The table below lists band gap and lattice parameter a for 8 crystals of space group I-4m2 that contain arsenic, all calculated with LDA in SIESTA 5.4.2. Measured band gaps are usually larger than those from LDA.

```
crystal,band gap (eV),a (Å)
RbMn2AsSe,0.00,4.5698
In3SbAs2,0.00,4.4024
GaIn2As3,0.00,4.1971
AlIn2As3,0.32,4.1920
Al2CuAsTe2,0.92,4.1280
Al2CuAsSe2,0.80,3.9319
Al3AsP2,1.36,3.9063
Al2CuAsS2,1.01,3.8064
```

For most of these crystals, a larger band gap goes along with a smaller lattice parameter a. The tendency does not hold for Al2CuAsTe2 and Al2CuAsSe2. The band gap is 0.92 eV for Al2CuAsTe2 and 0.80 eV for Al2CuAsSe2, while the lattice parameter a is 4.1280 Å and 3.9319 Å respectively, so the lattice parameter a of Al2CuAsTe2 is larger.